Computed distance to the site's neighbours and change in volume per atom for point defects in crystals that contain mercury

Each of the 8 point defects in crystals that contain mercury in the table was calculated with r2SCAN using VASP 6.6.1, and the columns give their distance to the site's neighbours and change in volume per atom.

| crystal | crystal structure | defect | mean distance to neighbours (Å) | change in volume (%) |
|---|---|---|---|---|
| CsHg2 | cubic Laves | Ba-doped, cell of 24 atoms | 3.873 | -2.15 |
| Li4HgP2 | R-3m | Mn-doped, cell of 28 atoms | 2.623 | -1.22 |
| ZnHgSeS | Pmm2 | Al-doped, cell of 32 atoms | 2.360 | -0.47 |
| HgZnTe2 | R3m | Au-doped, cell of 28 atoms | 2.731 | -0.04 |
| HgCdTe2 | P-4m2 | Ga-doped, cell of 32 atoms | 2.701 | 0.20 |
| ZnCdHg2Te4 | Pmm2 | In-doped, cell of 32 atoms | 2.856 | 1.04 |
| Cd5HgS6 | Pm | In-doped, cell of 24 atoms | 2.520 | 1.43 |
| CdHgTeS | Pmm2 | Bi-doped, cell of 32 atoms | 2.887 | 1.75 |

The distance to the site's neighbours does not follow the change in volume per atom in any recognisable way here. Averaged over the 4 crystals that contain cadmium, the change in volume per atom is 1.10 %. For the remaining crystals the mean is -0.97 %. The largest change in volume per atom in the table belongs to Bi-doped CdHgTeS (1.75 %), the smallest to Ba-doped CsHg2 (-2.15 %).